Using the unnamed code and r2SCAN+D3(BJ), we calculated the volumes per atom for 12 crystals of space group Cmmm, and the table shows the results. One property here is not a result of the calculations at all: the mean atomic mass follows from the formula alone.

```
crystal   mean atomic mass (u)  volume per atom (Å³)
SiGeO4                      27                 8.467
TiGeO4                      31                 9.812
ZrGeO4                      38                11.042
BaSrO4                      48                15.188
HfGeO4                      53                10.886
IrRuO4                      60                10.438
InAuF4                      65                16.748
TiNb                        70                17.135
Ga2CdAs2                    80                20.265
Ta2CuRu                    132                15.093
Ga2CdPb2                   133                25.250
NbW                        138                16.524
```

Look down the table and a trend appears: crystals whose volume per atom is larger usually have a mean atomic mass that is higher. InAuF4 and Ta2CuRu go against this trend. InAuF4 has the larger volume per atom (16.748 Å³ against 15.093 Å³), yet its mean atomic mass is lower, at 65 u against 132 u. On average, the volume per atom is 10.972 Å³ for the 6 crystals that contain oxygen and 18.503 Å³ for the others. Take InAuF4 and NbW. Their volumes per atom are almost equal, at 16.748 Å³ and 16.524 Å³, while their mean atomic masses, at 65 u and 138 u, are clearly different. Moving one element down its group gives TiGeO4 9.812 Å³, ZrGeO4 11.042 Å³, HfGeO4 10.886 Å³. The volume per atom neither rises nor falls all the way.